This table holds 9 crystals that contain niobium. Each row gives the c-axis product of resistivity and mean free path, basal-plane Drude plasma energy and maximum zone-centre phonon frequency without LO shift, calculated with PBEsol in the unnamed plane-wave code.

| crystal | structure | c-axis product of resistivity and mean free path (×10⁻¹⁶ Ω m²) | basal-plane Drude plasma energy (eV) | max. phonon at Γ, no LO shift (cm⁻¹) |
|---|---|---|---|---|
| HfNbWC3 | P3m1 | 12.69 | 4.6 | 647.69 |
| NbVB | P3m1 | 13.77 | 4.9 | 636.55 |
| NbAlC | R3m | 25.41 | 4.0 | 638.05 |
| TiNbC | P3m1 | 9.53 | 4.3 | 633.25 |
| NbS | NiAs type | 7.65 | 6.4 | 398.07 |
| NbW2 | P-3m1 | 7.98 | 7.8 | 240.48 |
| Nb2CuRu | I4/mmm | 7.87 | 5.9 | 252.87 |
| HfNbC | R3m | 8.56 | 4.3 | 639.66 |
| NbW4 | R-3m | 8.34 | 7.2 | 253.92 |

The basal-plane Drude plasma energy and the maximum zone-centre phonon frequency without LO shift tend to move in opposite directions. A higher basal-plane Drude plasma energy usually goes with a lower maximum zone-centre phonon frequency without LO shift. An exception is HfNbWC3 against NbAlC: HfNbWC3 has the higher basal-plane Drude plasma energy of the two (4.6 eV against 4.0 eV), yet its maximum zone-centre phonon frequency without LO shift of 647.69 cm⁻¹ is higher than that of NbAlC (638.05 cm⁻¹). The maximum zone-centre phonon frequency without LO shift of HfNbWC3 is 647.69 cm⁻¹. This is the highest value here. The lowest value belongs to NbW2, at 240.48 cm⁻¹. Group the crystals. Those that contain carbon (4 of them) average 639.66 cm⁻¹ in maximum zone-centre phonon frequency without LO shift. The remaining ones average 356.38 cm⁻¹.